This table contains formation energy and minimum direct gap of 16 crystals that contain lead, computed at the PBEsol level with SIESTA.

| crystal | structure | formation energy (eV/atom) | minimum direct gap (eV) |
|---|---|---|---|
| SiPbC2 | P3m1 | 0.897 | 0.54 |
| Si3Pb3N8 | P-6 | -0.078 | 0.22 |
| CdPb4Se5 | I-4m2 | -0.341 | 0.74 |
| Cd2SnPb2Se5 | R3m | -0.537 | 0.35 |
| Pb6SeS5 | P-3m1 | -0.639 | 0.25 |
| MgPb2TeSe2 | Immm | -0.697 | 1.31 |
| MgPb2S3 | P-3m1 | -0.887 | 0.83 |
| Zr2CdPbS6 | Pmm2 | -1.062 | 0.54 |
| CsPbI3 | cubic perovskite | -1.314 | 1.19 |
| Li8PbO6 | R-3 | -1.762 | 2.29 |
| Ca2PbO4 | I4/mmm | -2.062 | 1.48 |
| CaTiSnPbO6 | F-43m | -2.346 | 3.11 |
| Ba4PbO5 | I4/mmm | -2.453 | 1.13 |
| MgAl4PbO8 | F-43m | -2.609 | 2.78 |
| SrTi2PbO6 | P4/mmm | -2.964 | 2.02 |
| Sc2ZrPbO6 | I-42m | -2.983 | 2.66 |

Crystals with a higher formation energy mostly have a smaller minimum direct gap. One exception is given by Li8PbO6 and Ba4PbO5, with values of formation energy of -1.762 eV/atom and -2.453 eV/atom and values of minimum direct gap of 2.29 eV and 1.13 eV. Here the crystal with the higher formation energy, Li8PbO6, has the larger minimum direct gap. Among the listed crystals, 7 contain oxygen. Their mean formation energy is -2.454 eV/atom, compared with -0.518 eV/atom for the rest. The highest formation energy in the table is found for SiPbC2 (0.897 eV/atom), the lowest for Sc2ZrPbO6 (-2.983 eV/atom).